## Computed volume per atom and Fermi velocity across elemental crystals

Here are 10 elemental crystals with their volume per atom and Fermi velocity, all calculated with RPBE+D3 in GPAW.

| crystal | structure | volume per atom (Å³) | mean Fermi velocity (×10⁵ m/s) |
|---|---|---|---|
| Bi | Pm-3m | 34.47 | 16.666 |
| Na | hcp | 38.24 | 10.406 |
| As | Pm-3m | 20.05 | 16.596 |
| Au | fcc | 18.40 | 13.322 |
| Lu | hcp | 29.14 | 2.921 |
| Li | hcp | 20.15 | 7.696 |
| Sb | P6/mmm | 28.58 | 15.048 |
| Sn | P6/mmm | 28.13 | 13.795 |
| Sb | Pm-3m | 29.34 | 15.956 |
| Au | bcc | 18.55 | 13.631 |

The Fermi velocity ranges from 2.921 ×10⁵ m/s for Lu up to 16.666 ×10⁵ m/s for Bi. In this table, the volume per atom does not follow the Fermi velocity in any clear way. Compare Sn and Au (bcc). Their Fermi velocity is nearly equal, 13.795 ×10⁵ m/s against 13.631 ×10⁵ m/s, yet the volume per atom is 28.13 Å³ for the one and 18.55 Å³ for the other.